# Films with (010) faces that contain sulfur, with calculated band gap, electron affinity and surface energy

The unnamed code was used to calculate the band gap, electron affinity and surface energy of 13 films with (010) faces that contain sulfur with r2SCAN, and the results were entered in the table.

| crystal | crystal structure | film | band gap (eV) | electron affinity (eV) | surface energy (J/m²) |
|---|---|---|---|---|---|
| BaSrZn2S2O2(010) | Amm2 | 7.7 Å | 2.5 | 2.35 | 0.793 |
| SrSO3(010) | P2_1/m | 10.5 Å | 4.5 | 1.50 | 0.648 |
| Cd4PbS5(010) | C2/m | 7.8 Å | 1.2 | 4.01 | 0.560 |
| SrSnS3(010) | Pnma | 5.8 Å | 2.0 | 4.38 | 0.499 |
| Sc2TeS2(010) | Immm | 12.6 Å | 1.4 | 4.19 | 0.422 |
| Ga4CdBi4S(010) | R3m | 6.6 Å | 0.4 | 4.13 | 0.378 |
| TiS2(010) | Pca2_1 | 11.8 Å | 0.5 | 5.55 | 0.365 |
| PbSO3(010) | P2_1/m | 5.3 Å | 3.8 | 2.60 | 0.345 |
| Ag2GeTeS2(010) | Imm2 | 5.9 Å | 0.7 | 4.50 | 0.278 |
| ZnCd2Hg3Te3S3(010) | Cm | 6.5 Å | 1.3 | 4.29 | 0.260 |
| Mg2Zn4Te3S3(010) | Cm | 6.2 Å | 2.9 | 3.18 | 0.257 |
| Mg2SnS3(010) | Immm | 11.0 Å | 2.2 | 2.43 | 0.150 |
| SnPb4Te2S3(010) | I4mm | 6.2 Å | 0.8 | 3.04 | 0.094 |

Crystals with a larger band gap tended to have a smaller electron affinity. Not every crystal followed this tendency. SrSnS3(010), with a band gap of 2.0 eV, had a larger band gap than SnPb4Te2S3(010) (0.8 eV), yet its electron affinity of 4.38 eV was larger than the 3.04 eV of SnPb4Te2S3(010). Sc2TeS2(010) and Cd4PbS5(010) likewise did not follow the tendency: with 1.4 eV against 1.2 eV, Sc2TeS2(010) had the larger band gap, while its electron affinity was larger, at 4.19 eV against 4.01 eV for Cd4PbS5(010). The largest band gap was calculated for SrSO3(010), at 4.5 eV, and the smallest band gap for Ga4CdBi4S(010), at 0.4 eV.